## Calculated ionisation energy and band gap of films with (0001) faces

For 12 films with (0001) faces, we calculated the ionisation energy and band gap with HSE06@PBE in GPAW, and the results are collected in the table below. Prior to these calculations, all structures were relaxed with PBEsol.

| crystal | crystal structure | film | ionisation energy (eV) | band gap (eV) |
|---|---|---|---|---|
| YOF(0001) | R-3m | 6.3 Å | 7.603 | 6.2 |
| Y2O3(0001) | P-3m1 | 17.3 Å | 7.525 | 5.9 |
| AlGaO3(0001) | R-3 | 13.3 Å | 7.932 | 5.6 |
| SiO2(0001) | P3_221 | 5.5 Å | 9.635 | 5.4 |
| Al2O3(0001) | R-3c | 4.3 Å | 6.885 | 5.1 |
| Ga2O3(0001) | R-3c | 4.5 Å | 7.448 | 4.1 |
| SnO2(0001) | P3_121 | 12.5 Å | 8.670 | 3.1 |
| GaInO3(0001) | R-3 | 4.7 Å | 6.568 | 2.9 |
| C(0001) | P6_3/mmc | 18.7 Å, H-capped | 3.621 | 2.9 |
| Si3N4(0001) | P6_3/m | 4.4 Å | 6.737 | 2.7 |
| SiGe(0001) | R-3m | 6.4 Å, H-capped | 5.103 | 2.1 |
| Si(0001) | P6_3/mmc | 15.8 Å, H-capped | 4.814 | 1.2 |

With few exceptions, the ionisation energy is higher where the band gap is larger. For YOF(0001) and SiO2(0001), the trend does not hold: the band gap is 6.2 eV for YOF(0001) and 5.4 eV for SiO2(0001), whereas the ionisation energy is 7.603 eV and 9.635 eV, respectively, so the ionisation energy of YOF(0001) is lower. Of all entries, YOF(0001) has the largest band gap (6.2 eV) and Si(0001) the smallest (1.2 eV).